## Crystals that contain oxygen: formation energy and minimum direct gap

Table of formation energy and minimum direct gap for 10 crystals that contain oxygen. The calculations were done in VASP with r2SCAN. Mean atomic mass is worked out from the formula, not computed in the runs.

```
crystal	formation energy (eV/atom)	mean atomic mass (u)	minimum direct gap (eV)
HfGeO4 (P321)	-2.61	52.52	4.5
La2Zr2O7 (Fd-3m)	-3.87	52.02	4.5
AlGa2InO6 (R3)	-2.32	37.72	3.6
KNbO3 (P4mm)	-2.83	36.00	2.9
Ba2SrTi3O9 (P4/mmm)	-3.46	43.32	2.4
Zn2AlInO5 (P6_3/mmc)	-2.18	39.17	2.1
ZrTiSn2O6 (Pmm2)	-2.56	47.25	1.8
GaCuSiO4 (Cc)	-1.98	32.19	1.3
LiYTeO (P3m1)	-2.10	59.86	1.0
W3MoO12 (Pmmm)	-2.21	52.47	0.7
```

The formation energy runs from −3.87 eV/atom for La2Zr2O7 up to −1.98 eV/atom for GaCuSiO4. On the whole, crystals with a higher formation energy have a smaller minimum direct gap, though not every pair follows this. Compare HfGeO4 with Ba2SrTi3O9: formation energy is −2.61 eV/atom and −3.46 eV/atom, minimum direct gap is 4.5 eV and 2.4 eV. So HfGeO4 has the higher formation energy but the larger minimum direct gap. Likewise for GaCuSiO4 and W3MoO12: with −1.98 eV/atom against −2.21 eV/atom, GaCuSiO4 has the higher formation energy, yet GaCuSiO4 is the one whose minimum direct gap is larger (1.3 eV vs. 0.7 eV).